The band gap, formation energy, volume per atom and effective electron mass of 8 crystals that contain titanium follow, all computed in the unnamed plane-wave code with r2SCAN+rVV10.

```
crystal,band gap (eV),formation energy (eV/atom),volume per atom (Å³),electron mass (mₑ)
TiSiO4 (P6_3mc),4.593,-3.094,20.390,2.915
TiZn4SiO8 (F-43m),3.267,-2.283,10.119,0.344
TiSnPb2O6 (Fm-3m),3.095,-2.113,12.741,0.295
Ca2Ti2SO5 (Amm2),2.326,-3.194,13.825,0.913
Ba2CaTi3O9 (P-3m1),2.208,-3.468,12.216,0.611
Ba2SrTi3O9 (P-3m1),2.202,-3.504,12.370,0.616
NaSrLaTi4PbO12 (P-42m),2.000,-3.214,11.726,0.696
TiCoCl6 (R3),1.195,-1.581,22.621,2.867
```

The effective electron mass is largest for TiSiO4, at 2.915 mₑ, and smallest for TiSnPb2O6, at 0.295 mₑ. Across the table, volumes per atom and effective electron masses mostly rise together. Not every pair follows the rule. The volume per atom of TiSnPb2O6 is larger than that of NaSrLaTi4PbO12, 12.741 Å³ against 11.726 Å³, yet its effective electron mass, 0.295 mₑ, is smaller than that of NaSrLaTi4PbO12, 0.696 mₑ.